**Point defects in crystals that contain selenium: distance to the site's neighbours and maximum gap near the Fermi level**

This table holds distance to the site's neighbours and maximum gap near the Fermi level for 16 point defects in crystals that contain selenium, each obtained from PBE calculations run in GPAW.

```
crystal      crystal structure                                                             defect  mean distance to neighbours (Å)  max. gap near the Fermi level (eV)
Na2ZnSe2                  Ibam                                                              25% N                            1.997                               1.038
BiSbTe2Se                    –                                  Cl-doped, sheet, cell of 20 atoms                            3.154                               0.497
In2SeS                       –                                                    11.1% Sb, sheet                            2.874                               1.123
WTeSe                        –                                                    8.33% Nb, sheet                            2.687                               1.300
InSbSe3                      –                                                     16.7% P, sheet                            2.642                               0.601
ZnSe                  wurtzite  P-doped, +2% biaxial strain in the (0001) plane, cell of 36 atoms                            2.350                               1.062
Ga2TeSe                      –                                                    11.1% Sb, sheet                            2.677                               0.981
GaSe                         –                                                    5.56% As, sheet                            2.444                               1.240
Li2Se             antifluorite                  6.25% Zn, +0.5% biaxial strain in the (110) plane                            2.653                               2.053
Mg3Cd3Te5Se               P3m1                                                           16.7% In                            2.971                               0.470
InSe                         –                                  Si-doped, sheet, cell of 36 atoms                            2.447                               1.244
Pb2SeS                    R-3m                                         Cl-doped, cell of 28 atoms                            3.210                               0.494
MoSe2                        –                                                    14.3% Fe, sheet                            2.431                               0.273
Zn8SeS7                     Pm                                                           6.25% Al                            2.321                               1.675
Al2TeSe                      –                                  Bi-doped, sheet, cell of 36 atoms                            2.773                               1.112
Sn3SeS5                      –                                                        5% I, sheet                            3.116                               1.289
```

The distance to the site's neighbours is largest for Cl-doped Pb2SeS at 3.210 Å and smallest for Na2ZnSe2 with 25% N at 1.997 Å. Knowing the distance to the site's neighbours of an entry says little about its maximum gap near the Fermi level in this table. With distances to the site's neighbours of 3.154 Å and 3.116 Å, Cl-doped BiSbTe2Se and Sn3SeS5 with 5% I are almost equal in distance to the site's neighbours, while their maximum gaps near the Fermi level of 0.497 eV and 1.289 eV differ clearly.